Crystals of space group Cmcm: band gaps

This table covers 10 crystals of space group Cmcm. Its columns hold the band gaps, which we obtain from WC calculations in Quantum ESPRESSO. PBEsol supplies the relaxed structures on which these calculations rest. We obtain the mean atomic mass from the formula alone, not from the calculations.

```
crystal	mean atomic mass (u)	band gap (eV)
NaBF4	18.30	8.140
MgCrO4	23.38	2.358
K2SiO3	25.71	4.279
Sc3Co2Si3	42.12	0.000
La3ReO8	60.91	1.891
YAlGe	62.84	0.000
ScBiSO2	63.60	1.418
BaCoSeO	72.81	0.000
CoPbSeO	90.28	0.000
YAlPb	107.70	0.000
```

Where the mean atomic mass is higher, the band gap tends to be smaller. The tendency fails for ScBiSO2 against Sc3Co2Si3: the mean atomic mass of ScBiSO2 is higher (63.60 u versus 42.12 u), and still its band gap is larger (1.418 eV versus 0.000 eV).